### On the density and lattice parameter a of crystals of space group P3m1 that contain sulfur

For 11 crystals of space group P3m1 that contain sulfur, the table gives the density and lattice parameter a as calculated with PBEsol in GPAW.

\begin{tabular}{lrr}
\hline
crystal & density (g/cm³) & a (Å) \\
\hline
Pb2TeS & 8.00 & 4.257 \\
CdPb2SeS2 & 7.61 & 4.104 \\
Sn2PbSe2S & 6.76 & 4.188 \\
Cu6Te2Se3S & 6.22 & 3.967 \\
Cd3HgTe2S2 & 6.07 & 4.354 \\
Cd4TeSe2S & 5.59 & 4.319 \\
Cu2SeS & 5.58 & 3.816 \\
Zn4TeS3 & 4.75 & 3.906 \\
ZnCd3S4 & 4.74 & 4.023 \\
MgPbSeS & 4.74 & 4.271 \\
Mg2Zn4Te3S3 & 4.42 & 4.122 \\
\hline
\end{tabular}

The density ranges from 4.42 g/cm³ for Mg2Zn4Te3S3 to 8.00 g/cm³ for Pb2TeS. Between lattice parameter a and density, the values in the table reveal no clear connection. The mean density is 4.64 g/cm³ for the 3 crystals that contain zinc and 6.32 g/cm³ for the others.